## Values of mean nearest-neighbour distance, formation energy and density for crystals of three elements

This table lists the mean nearest-neighbour distance, formation energy and density of 6 crystals of three elements, calculated with SevenNet-0 in SevenNet. The mean atomic mass isn't a calculated result. It follows directly from the formula.

| crystal | structure | mean nearest-neighbour distance (Å) | formation energy (eV/atom) | density (g/cm³) | mean atomic mass (u) |
|---|---|---|---|---|---|
| SiGeO4 | F-43m | 1.63 | -2.1867 | 2.38 | 27.5 |
| ScBN2 | C2/m | 1.64 | -1.2188 | 3.69 | 20.9 |
| Co3Ru2Si5 | P4/mmm | 2.44 | -0.4862 | 7.39 | 51.9 |
| Si7GeSn4 | Cm | 2.46 | 0.1379 | 4.13 | 62.0 |
| MnCoNi2 | Pmmm | 2.48 | 0.0228 | 8.64 | 57.8 |
| In2Ni3Bi2 | C2/m | 2.64 | -0.0787 | 9.98 | 117.7 |

Among these, In2Ni3Bi2 has the highest density (9.98 g/cm³) and SiGeO4 has the lowest density (2.38 g/cm³). On the whole, a larger mean nearest-neighbour distance goes along with a higher density in this table. Si7GeSn4 and Co3Ru2Si5 go against the trend. With 2.46 Å against 2.44 Å, Si7GeSn4 has the larger mean nearest-neighbour distance, yet its density of 4.13 g/cm³ is lower than the 7.39 g/cm³ of Co3Ru2Si5. Although the mean nearest-neighbour distance of Si7GeSn4 (2.46 Å) is close to that of MnCoNi2 (2.48 Å), the density is quite different: 4.13 g/cm³ for Si7GeSn4 and 8.64 g/cm³ for MnCoNi2. The mean density is 4.63 g/cm³ across the 3 crystals that contain silicon, compared with 7.44 g/cm³ across the others.